Calculated Fermi velocity and density of states near the Fermi level are tabulated for 13 crystals of two elements. Calculations were done with LAK in VASP. Relaxation of the structures was done earlier, with PBEsol, a different method. Mean atomic masses are taken from the formulas, not from the calculations.

\begin{tabular}{lrrrr}
\hline
crystal & structure & mean atomic mass (u) & mean Fermi velocity (×10⁵ m/s) & DOS within 0.2 eV of the Fermi level (states/eV per atom) \\
\hline
Co3Pd & Cmmm & 70.80 & 3.973 & 0.673 \\
Hf2Hg & I4/mmm & 185.86 & 4.286 & 0.593 \\
CuO & rock salt & 39.77 & 4.671 & 0.719 \\
Ru3Mo & Imm2 & 99.79 & 5.136 & 0.808 \\
CoAg & Cmmm & 83.40 & 5.665 & 0.472 \\
NbCu & R-3m & 78.23 & 5.868 & 0.805 \\
ScAu2 & I4/mmm & 146.30 & 6.236 & 0.328 \\
NbMo & R-3m & 94.43 & 6.516 & 0.792 \\
TaC & P6\_3/mmc & 96.48 & 6.747 & 0.390 \\
MoP & WC type & 63.46 & 6.789 & 0.339 \\
Mg3Au & P-6m2 & 67.47 & 8.901 & 0.328 \\
In2Cu & C2/m & 97.73 & 11.252 & 0.313 \\
Cu3Sn & Fm-3m & 77.34 & 13.026 & 0.198 \\
\hline
\end{tabular}

Of all entries, Cu3Sn has the highest Fermi velocity (13.026 ×10⁵ m/s) and Co3Pd the lowest (3.973 ×10⁵ m/s). A higher Fermi velocity mostly goes with a lower density of states near the Fermi level here. The trend is not followed by NbCu and Hf2Hg. The Fermi velocity of NbCu is higher (5.868 ×10⁵ m/s, against 4.286 ×10⁵ m/s for Hf2Hg), while the density of states near the Fermi level of NbCu, at 0.805 states/eV per atom, is higher than the 0.593 states/eV per atom of Hf2Hg. Averaged over the 4 crystals that contain copper, the Fermi velocity is 8.704 ×10⁵ m/s. Over the remaining crystals it is 6.028 ×10⁵ m/s.